## Maximum gap near the Fermi level and substitution energy for a set of indium-doped crystals

The data set covers 13 indium-doped crystals. For each of them it gives the maximum gap near the Fermi level and substitution energy, calculated with PBEsol using Quantum ESPRESSO.

| crystal | crystal structure | defect | max. gap near the Fermi level (eV) | substitution energy (eV) |
|---|---|---|---|---|
| MgZn5O6 | Cm | In-doped, cell of 36 atoms | 0.836 | 0.73 |
| CdS | wurtzite | In-doped, cell of 36 atoms | 0.944 | 0.76 |
| MgZnO2 | Cm | In-doped, −1.5% biaxial strain in the (10-10) plane, cell of 36 atoms | 1.308 | 1.08 |
| Zn3CdSe4 | P-43m | In-doped, cell of 32 atoms | 0.835 | 1.10 |
| PbCl2 | Pnma | In-doped, cell of 24 atoms | 1.700 | 1.25 |
| SiGeSnN4 | Cc | In-doped, cell of 28 atoms | 1.453 | 1.34 |
| ZnS | zinc blende | In-doped, cell of 32 atoms | 1.634 | 1.90 |
| Mg4ZnO5 | Immm | In-doped, cell of 50 atoms | 2.910 | 2.25 |
| ZnAl2O4 | spinel | In-doped, cell of 28 atoms | 3.133 | 2.54 |
| GaAlN2 | Cm | In-doped, cell of 36 atoms | 2.534 | 3.30 |
| MgO | rock salt | In-doped, cell of 32 atoms | 3.440 | 5.45 |
| ZnCdSiO4 | I2_12_12_1 | In-doped, cell of 28 atoms | 1.573 | 6.84 |
| Y2Si2O7 | P2_1/m | In-doped, cell of 44 atoms | 4.053 | 7.68 |

Across the table, a higher substitution energy is mostly found in crystals whose maximum gap near the Fermi level is larger. Not every pair follows this. In-doped Mg4ZnO5 has a larger maximum gap near the Fermi level than In-doped ZnCdSiO4, 2.910 eV against 1.573 eV, yet its substitution energy is lower: 2.25 eV against 6.84 eV. For the crystals that contain silicon, 3 in number, the mean substitution energy is 5.29 eV. The rest come to 2.04 eV.